### Calculated band gaps of crystals that contain arsenic

The table holds calculated band gaps of 8 crystals that contain arsenic. Method: PBEsol. Program: SIESTA. These calculations start from structures relaxed with another method, PBE. The mean atomic mass comes from the formula, not from the calculations.

| crystal | band gap (eV) | mean atomic mass (u) |
|---|---|---|
| Zn2As2O7 (C2/m) | 1.8 | 35.7 |
| Ta2NbAsO10 (Amm2) | 2.9 | 49.3 |
| BeGeAs2 (R3m) | 0.0 | 57.9 |
| AlInAsP (Cm) | 1.1 | 61.9 |
| AlIn2As3 (Cm) | 0.2 | 80.2 |
| Ga2SbAs (P3m1) | 0.0 | 84.0 |
| BaAg2As2 (I4/mmm) | 0.0 | 100.6 |
| Ga2BiAs (R3m) | 0.0 | 105.8 |

Crystals with a larger band gap mostly have a lower mean atomic mass. Compare AlIn2As3 and BeGeAs2. For AlIn2As3, the band gap is 0.2 eV, for BeGeAs2 it is 0.0 eV. So the band gap of AlIn2As3 is larger. But the mean atomic mass of AlIn2As3, 80.2 u, is higher than that of BeGeAs2, 57.9 u.